### Survey of elastic constant C12, elastic constant C11 and volume per atom in crystals that contain nitrogen

Listed below are 6 crystals that contain nitrogen with their elastic constant C12, elastic constant C11 and volume per atom. All values were computed with LDA using VASP.

```
crystal	structure	C12 (GPa)	C11 (GPa)	volume per atom (Å³)
ZrMo2N3	P6_322	275	488	10.3
Al3InN4	Pm-3m	169	405	9.4
ScInN2	P4/mmm	96	406	11.7
KAg2BN2	I4/mmm	84	104	14.0
Sc3InN	Pm-3m	59	255	16.7
KNa2BN2	I4/mmm	23	92	14.3
```

At the two ends of the range in volume per atom stand Sc3InN, with 16.7 Å³, and Al3InN4, with 9.4 Å³. A higher elastic constant C12 generally goes with a smaller volume per atom. Compare ZrMo2N3 and Al3InN4. The elastic constant C12 is higher for ZrMo2N3 (275 GPa) than for Al3InN4 (169 GPa), while the volume per atom is larger for ZrMo2N3 (10.3 Å³) than for Al3InN4 (9.4 Å³).